This table holds the density of states near the Fermi level, substitution energy and change in volume per atom that I calculated for 12 gold-doped crystals. The calculations were done with r2SCAN+rVV10 in the unnamed plane-wave code.

```
crystal    crystal structure                      defect  DOS within 0.4 eV of the Fermi level (states/eV per atom)  substitution energy (eV)  change in volume (%)
Sb                      R-3m  Au-doped, cell of 32 atoms                                                       0.29                       0.6                 -2.34
Ge2Sb2Te5              P-3m1  Au-doped, cell of 36 atoms                                                       0.20                       0.2                 -0.33
Ti                       hcp  Au-doped, cell of 36 atoms                                                       1.14                      -0.8                 -0.32
PtMo3                  Pm-3n  Au-doped, cell of 32 atoms                                                       0.94                       1.1                  0.30
CuPt7                  Fm-3m  Au-doped, cell of 32 atoms                                                       1.08                       0.5                  0.47
InPd3                 I4/mmm  Au-doped, cell of 32 atoms                                                       0.42                       0.1                  0.54
ThOs2Si2              I4/mmm  Au-doped, cell of 25 atoms                                                       0.39                       0.8                  0.58
AlPd               CsCl type  Au-doped, cell of 32 atoms                                                       0.31                       1.1                  0.70
Cu4Pd                   C2/m  Au-doped, cell of 30 atoms                                                       0.30                       0.3                  0.75
Fe                       fcc  Au-doped, cell of 27 atoms                                                       0.86                       0.2                  1.81
Al3Co                 P4/mmm  Au-doped, cell of 32 atoms                                                       0.42                       0.9                  1.91
Ni2Ge               P6_3/mmc  Au-doped, cell of 36 atoms                                                       0.54                       1.2                  2.13
```

The density of states near the Fermi level and the change in volume per atom do not appear to be related in any clear way here. The 3 crystals that contain palladium have a mean density of states near the Fermi level of 0.34 states/eV per atom. The others have a mean of 0.65 states/eV per atom.

The pure elements serve as the source and sink of exchanged atoms, and the defects are neutral.